Table of band gap and effective electron mass for a set of crystals of space group Pn-3m

For this screening we calculated the band gap and effective electron mass of 12 crystals of space group Pn-3m using PBEsol as implemented in VASP 6.6.1, and the results are collected in the table.

| crystal | band gap (eV) | electron mass (mₑ) |
|---|---|---|
| Mg3As2 | 0.603 | 0.08 |
| Cu2S | 1.374 | 0.21 |
| Na2O | 0.637 | 0.23 |
| Ag2Se | 1.422 | 0.26 |
| Cu2Se | 1.647 | 0.34 |
| Li2Se | 2.458 | 0.36 |
| Na3LiO2 | 2.380 | 0.37 |
| Rb3LiO2 | 1.065 | 0.38 |
| Li2S | 2.797 | 0.41 |
| K3LiO2 | 1.611 | 0.42 |
| Ba2ClF3 | 5.969 | 0.49 |
| NaLi3O2 | 3.819 | 0.54 |

Among these crystals, NaLi3O2 has the largest effective electron mass, at 0.54 mₑ, while Mg3As2 has the smallest effective electron mass, at 0.08 mₑ. Crystals with a larger band gap mostly have a larger effective electron mass as well, though the trend is not strict. An exception to this trend shows up with Cu2Se and Rb3LiO2. Although Cu2Se has the larger band gap of the two (1.647 eV against 1.065 eV), its effective electron mass is smaller, at 0.34 mₑ against 0.38 mₑ. Averaged over the 6 crystals that contain lithium, the effective electron mass is 0.41 mₑ. For the others it is 0.27 mₑ.

PBEsol tends to underestimate band gaps compared with measurement.